Here are 9 crystals that contain fluorine, each with its density, mean nearest-neighbour distance and formation energy as calculated using PET-MAD-S 1.6 in UPET.

| crystal | density (g/cm³) | mean nearest-neighbour distance (Å) | formation energy (eV/atom) |
|---|---|---|---|
| SrBPF10 (P-62m) | 3.105 | 1.5953 | −3.3208 |
| GeF2 (P4_12_12) | 3.667 | 1.8537 | −2.1904 |
| MgCdF4 (Cmmm) | 4.516 | 2.0318 | −3.1383 |
| Rb4TiPtF12 (P-3m1) | 4.670 | 2.1426 | −2.9923 |
| LiCuF2 (P6_3/mmc) | 4.775 | 2.0630 | −2.0959 |
| InBSeF4 (F-43m) | 4.955 | 1.8553 | −2.1179 |
| Cs2AgF4 (I4/mmm) | 5.151 | 2.4339 | −2.3177 |
| CdHF (half-Heusler) | 5.921 | 2.2932 | −0.9286 |
| Tl2SnF6 (Fm-3m) | 6.511 | 2.2203 | −2.4517 |

For mean nearest-neighbour distance, Cs2AgF4 sits at the upper end of the table with 2.4339 Å and SrBPF10 at the lower end with 1.5953 Å. Where the density is higher, the mean nearest-neighbour distance is usually larger as well. The comparison of InBSeF4 with Rb4TiPtF12 goes against the trend. With 4.955 g/cm³ to 4.670 g/cm³, InBSeF4 has the higher density, but with 1.8553 Å to 2.1426 Å, its mean nearest-neighbour distance is the smaller of the two. The same thing happens with Tl2SnF6 and Cs2AgF4, whose densities are 6.511 g/cm³ and 5.151 g/cm³ respectively. Despite the higher density, Tl2SnF6 ends up with a mean nearest-neighbour distance of 2.2203 Å, which is smaller than the 2.4339 Å of Cs2AgF4.